**Summary of defect formation energy and gap between filled and empty levels across selenium vacancies in crystals that contain selenium**

The table below gives the defect formation energy and gap between filled and empty levels of 6 selenium vacancies in crystals that contain selenium, all calculated with PBEsol in GPAW 26.7.0.

| crystal | crystal structure | defect | defect formation energy (eV) | gap between filled and empty levels (eV) |
|---|---|---|---|---|
| Pt2TeSe3 | – | Se vacancy (site 2 of 3), sheet, cell of 23 atoms | 1.69 | 0.00 |
| Bi2SeO2 | I4/mmm | Se vacancy, cell of 24 atoms | 2.67 | 0.00 |
| BiSb3Se6 | – | Se vacancy (site 4 of 6), sheet, cell of 19 atoms | 1.85 | 0.00 |
| Bi3SbSe6 | – | Se vacancy (site 3 of 6), sheet, cell of 19 atoms | 1.92 | 0.18 |
| Zn4Te3Se | P-4m2 | Se vacancy, cell of 31 atoms | 3.27 | 1.33 |
| MgZnSe2 | Cm | Se vacancy (next to 4 Zn), +0.8% biaxial strain in the (10-10) plane, cell of 31 atoms | 3.57 | 1.34 |

If you compare two crystals, the one with the larger gap between filled and empty levels usually has the higher defect formation energy as well. The Se vacancy in Bi3SbSe6 goes against this: its gap between filled and empty levels is larger than that of the Se vacancy in Bi2SeO2 (0.18 eV against 0.00 eV), yet its defect formation energy is lower (1.92 eV against 2.67 eV). Split the table into the 3 crystals that contain bismuth and the rest, and the mean gap between filled and empty levels is 0.06 eV in the first group and 0.89 eV in the second.

All defects here are neutral, with energies given for exchange of atoms with the pure elements.